Computed volume per atom and density across crystals of the CsCl type

Using VASP 6.6.1 with HSE06, we computed the volume per atom and density for a set of 17 crystals of the CsCl type, listed in the table that follows. The mean atomic mass in the table is not a calculated result but follows directly from each formula.

| crystal | volume per atom (Å³) | mean atomic mass (u) | density (g/cm³) |
|---|---|---|---|
| MnO | 10.4 | 35.5 | 5.68 |
| SiO | 10.9 | 22.0 | 3.35 |
| BAs | 11.9 | 42.9 | 5.98 |
| NaH | 12.7 | 12.0 | 1.56 |
| TiAl | 15.9 | 37.4 | 3.90 |
| HfGe | 18.8 | 125.6 | 11.10 |
| AgCl | 20.1 | 71.7 | 5.92 |
| CdSe | 22.1 | 95.7 | 7.21 |
| PbS | 23.4 | 119.6 | 8.48 |
| SnSe | 24.6 | 98.8 | 6.67 |
| CuI | 25.7 | 95.2 | 6.16 |
| KCl | 27.7 | 37.3 | 2.23 |
| SnTe | 28.9 | 123.2 | 7.06 |
| KBr | 32.4 | 59.5 | 3.05 |
| BaTe | 38.2 | 132.5 | 5.75 |
| CsAu | 42.4 | 164.9 | 6.46 |
| CsI | 49.9 | 129.9 | 4.33 |

Crystals with a larger volume per atom mostly have a higher mean atomic mass as well, though the trend is not strict. Compare KBr with HfGe: the volume per atom is larger for KBr (32.4 Å³ against 18.8 Å³), while the mean atomic mass is lower (59.5 u against 125.6 u).

We also see an exception in KCl compared with AgCl. At 27.7 Å³, KCl has a larger volume per atom than AgCl (20.1 Å³), but a lower mean atomic mass (37.3 u against 71.7 u). The largest volume per atom belongs to CsI and the smallest volume per atom to MnO, with 49.9 Å³ and 10.4 Å³ respectively.